For 9 films with (001) faces, UPET 0.3.1 calculations at the PET-MAD-S 1.6 level give the mean nearest-neighbour distance and surface energy shown below.

```
crystal          crystal structure    film  mean nearest-neighbour distance (Å)  surface energy (J/m²)
ZrHf2MoPb2(001)               Immm  22.7 Å                                 2.96                  0.745
Pd(001)                        fcc   9.7 Å                                 2.75                  1.740
WMo2(001)                     Fmmm   6.7 Å                                 2.67                  3.006
Al2CuAg2(001)                 Immm   6.8 Å                                 2.61                  1.251
LiCl(001)                rock salt   5.1 Å                                 2.42                  0.174
Fe(001)                        fcc  18.7 Å                                 2.36                  3.619
HfTi2V2N5(001)                Immm  15.0 Å                                 2.05                  3.009
Ti2N(001)                   rutile   9.1 Å                                 2.01                  2.938
WPbO4(001)                  I4_1/a   6.0 Å                                 1.91                  0.318
```

No clear link between mean nearest-neighbour distance and surface energy appears here.